## Tantalum-doped crystals, calculated distance to the site's neighbours and change in volume per atom

This table covers 6 tantalum-doped crystals. Listed are distance to the site's neighbours and change in volume per atom, calculated at the r2SCAN+rVV10 level with the unnamed plane-wave code.

```
crystal	crystal structure	defect	mean distance to neighbours (Å)	change in volume (%)
Cu2ZnSnS4	I-42m	Ta-doped, cell of 32 atoms	2.34	-0.589
Sb2S3	Pnma	Ta-doped, cell of 40 atoms	2.44	0.736
Rb3Cr2Cl9	P6_3/mmc	Ta-doped, cell of 28 atoms	2.44	1.882
FeNi3	Cu3Au type	Ta-doped, cell of 32 atoms	2.53	1.670
VFeBi	half-Heusler	Ta-doped, cell of 24 atoms	2.57	1.079
NbMoTe2Se2	P-6m2	Ta-doped, cell of 24 atoms	2.60	0.181
```

In this table, distance to the site's neighbours and change in volume per atom show no clear relation. Distance to the site's neighbours is largest for Ta-doped NbMoTe2Se2 (2.60 Å) and smallest for Ta-doped Cu2ZnSnS4 (2.34 Å).